## Point defects in crystals that contain molybdenum: distance to the site's neighbours and density of states near the Fermi level

For 9 point defects in crystals that contain molybdenum, this entry gives distance to the site's neighbours and density of states near the Fermi level as obtained from PBEsol calculations in the unnamed code.

```
crystal    crystal structure                                                               defect  mean distance to neighbours (Å)  DOS within 0.4 eV of the Fermi level (states/eV per atom)
MoB2                P6_3/mmc                                                              12.5% C                            1.701                                                      0.389
W3Mo2                   Fmmm                                                             16.7% Nb                            2.748                                                      0.520
MoSi7C8                  R3m                                                              4.17% N                            1.909                                                      0.160
ZrMo2               I4_1/amd  Nb-doped, −0.8% biaxial strain in the (001) plane, cell of 24 atoms                            3.132                                                      0.633
Ta3WMo2                 Amm2                                                               25% Ag                            2.957                                                      0.776
W6MoN7                 P-6m2                                                             4.76% Cl                            2.446                                                      0.505
MoP2                  Cmc2_1                                                             12.5% Ag                            2.590                                                      0.284
TaMoN                 P4/nmm                                                               25% As                            2.825                                                      0.429
TaW2Mo2C5               P3m1                                                             16.7% Mn                            2.128                                                      0.278
```

A higher density of states near the Fermi level goes, on the whole, with a larger distance to the site's neighbours. Against the trend, MoB2 with 12.5% C combines a higher density of states near the Fermi level than TaW2Mo2C5 with 16.7% Mn (0.389 states/eV per atom versus 0.278 states/eV per atom) with a smaller distance to the site's neighbours (1.701 Å versus 2.128 Å). Nb-doped ZrMo2 shows the largest distance to the site's neighbours in the table (3.132 Å), while MoB2 with 12.5% C shows the smallest (1.701 Å).